# Results for crystals of space group P4/nmm: linear thermal expansion coefficient at 300 K, Young's modulus and Poisson's ratio

Calculated linear thermal expansion coefficient at 300 K, Young's modulus and Poisson's ratio are given for 13 crystals of space group P4/nmm. The calculations used PET-OMAD-S and were run in UPET 0.3.1.

```
crystal  linear thermal expansion at 300 K (×10⁻⁶/K)  Young's modulus (GPa)  Poisson's ratio
BaBrF                                             25                  45.28           0.3100
NaInSi                                            24                  35.71           0.3155
Cu2Sb                                             21                  94.37           0.3400
LaAgPb2                                           21                  52.65           0.3294
TaSiAs                                             8                 237.87           0.2557
TiCu                                              11                 161.13           0.2981
BaHI                                              26                  39.75           0.2442
NaMgSb                                            28                  38.64           0.2616
TaMoN                                              4                 409.15           0.2780
TaWN                                               5                 417.10           0.2832
LaAuSb2                                           16                  78.50           0.3092
NaMgAs                                            31                  46.93           0.2575
CuW                                                9                 195.50           0.3483
```

- There is a tendency for the linear thermal expansion coefficient at 300 K to be smaller in crystals whose Young's modulus is higher, with some exceptions.
- The tendency does not hold for NaMgAs compared with NaInSi. With a higher Young's modulus (46.93 GPa, against 35.71 GPa for NaInSi), NaMgAs has a larger linear thermal expansion coefficient at 300 K, 31 ×10⁻⁶/K against 24 ×10⁻⁶/K.
- Averaged over the 3 crystals that contain tantalum, the Young's modulus is 354.71 GPa, against 78.85 GPa for the remaining crystals.
- At the upper end of the Young's modulus range is TaWN with 417.10 GPa. At the lower end is NaInSi with 35.71 GPa.